## Crystals that contain manganese: calculated maximum atomic spin moments

The maximum atomic spin moments shown here for 6 crystals that contain manganese were obtained by calculation, with RPBE as the method and SIESTA as the program. Before these calculations, the structures had been relaxed with a different method, PBEsol. The column for mean atomic mass is determined by the formula alone, not by the calculations.

| crystal | max. spin moment of an atom (μB) | mean atomic mass (u) |
|---|---|---|
| Li2MnF6 (P4_2/mnm) | 2.645 | 20.31 |
| MnS (NiAs type) | 3.173 | 43.50 |
| MnZn3 (P6_3/mmc) | 3.147 | 62.77 |
| MnCr3Se4 (P2/m) | 3.729 | 65.85 |
| MnCrCoRh (P4/nmm) | 3.376 | 67.19 |
| MnTl2GeTe4 (I-42m) | 4.428 | 130.84 |

If we compare the mean atomic mass with the maximum atomic spin moment, we find that the two rise together for the most part. The tendency does not always hold. For MnZn3 the mean atomic mass is 62.77 u, for MnS it is 43.50 u. The maximum atomic spin moment of MnZn3 is 3.147 μB, which is smaller than the 3.173 μB of MnS. No crystal in the table exceeds MnTl2GeTe4 in maximum atomic spin moment, which reaches 4.428 μB there, and none falls below Li2MnF6, at 2.645 μB.